**Computed volume per atom and basal-plane lattice thermal conductivity at 300 K: crystals that contain phosphorus**

PET-MAD-S 1.6+D3(BJ) calculations in UPET give the volume per atom and basal-plane lattice thermal conductivity at 300 K shown below for 12 crystals that contain phosphorus. The mean atomic mass is taken from the formula rather than computed.

| crystal | structure | mean atomic mass (u) | volume per atom (Å³) | basal-plane lattice thermal conductivity at 300 K (W/(m K)) |
|---|---|---|---|---|
| BP | wurtzite | 20.89 | 11.57 | 462 |
| AlBP2 | P3m1 | 24.93 | 15.70 | 70 |
| Al2BP3 | P3m1 | 26.28 | 17.37 | 40 |
| CaAlPO | P6_3mc | 28.51 | 17.22 | 14 |
| LiZnPS4 | I-4 | 33.08 | 20.78 | 5 |
| NiSi3P4 | I-42m | 33.36 | 16.98 | 28 |
| Al2GaP3 | P3m1 | 36.10 | 20.14 | 60 |
| Al2InP3 | P3m1 | 43.62 | 21.87 | 42 |
| CaZn2P2 | P-3m1 | 46.56 | 18.63 | 8 |
| AlInP2 | P3m1 | 50.94 | 22.71 | 46 |
| Al2SbP | P-4m2 | 51.67 | 24.34 | 43 |
| Al3Sb2P | I-4m2 | 59.24 | 25.85 | 32 |

With 462 W/(m K), BP tops the table in basal-plane lattice thermal conductivity at 300 K. At the bottom is LiZnPS4, with 5 W/(m K). In this set, the mean atomic mass does not follow the basal-plane lattice thermal conductivity at 300 K in any clear way.